For 15 crystals of space group P6_3/mmc, we calculated the density of states near the Fermi level and formation energy with PBE, running Quantum ESPRESSO 7.5. Here is what came out.

| crystal | DOS within 0.2 eV of the Fermi level (states/eV per atom) | formation energy (eV/atom) |
|---|---|---|
| CsCuI3 | 0.910 | −0.758 |
| ZrWN2 | 0.477 | −0.742 |
| Ta2N | 0.508 | −0.687 |
| TaMoN2 | 0.334 | −0.662 |
| La2Sn | 1.728 | −0.595 |
| Li2AgP | 0.070 | −0.509 |
| AlMoN2 | 0.307 | −0.495 |
| La2Pb | 1.788 | −0.466 |
| ZnPd3 | 1.067 | −0.306 |
| LiCuPb | 0.279 | −0.086 |
| BaCu | 0.662 | −0.079 |
| InAg2 | 0.260 | −0.011 |
| Re2N | 0.374 | 0.017 |
| La3Y | 1.838 | 0.030 |
| Ir2N | 0.934 | 0.980 |

As far as this table goes, the density of states near the Fermi level and the formation energy look unrelated. Of the crystals in the table, La3Y has the highest density of states near the Fermi level, at 1.838 states/eV per atom, and Li2AgP the lowest, at 0.070 states/eV per atom.